Calculated surface energy and work function for films with (100) faces that contain platinum

Below you'll find 7 films with (100) faces that contain platinum with their surface energy and work function. These are calculated values. The method was PBE, run in Quantum ESPRESSO 7.5.

| crystal | crystal structure | film | surface energy (J/m²) | work function (eV) |
|---|---|---|---|---|
| Ti3NiPt2Ge3(100) | I-4m2 | 8.3 Å | 1.946 | 4.125 |
| CdPtPb(100) | P4/nmm | 11.8 Å | 0.524 | 4.004 |
| FeNiPt(100) | Imm2 | 4.0 Å | 2.094 | 4.663 |
| La2AlPtSi2(100) | Imm2 | 8.5 Å | 1.214 | 3.445 |
| Pt3W(100) | I4/mmm | 7.8 Å | 2.231 | 5.374 |
| CuAu2Pt3(100) | C2/m | 12.9 Å | 1.493 | 5.267 |
| PtGe(100) | Pnma | 5.8 Å | 1.216 | 4.871 |

Crystals with a higher surface energy mostly have a larger work function as well. It is a tendency, not a strict rule. Against this, Ti3NiPt2Ge3(100) has a higher surface energy than PtGe(100) (1.946 J/m² against 1.216 J/m²). Its work function, 4.125 eV, is smaller than that of PtGe(100), 4.871 eV.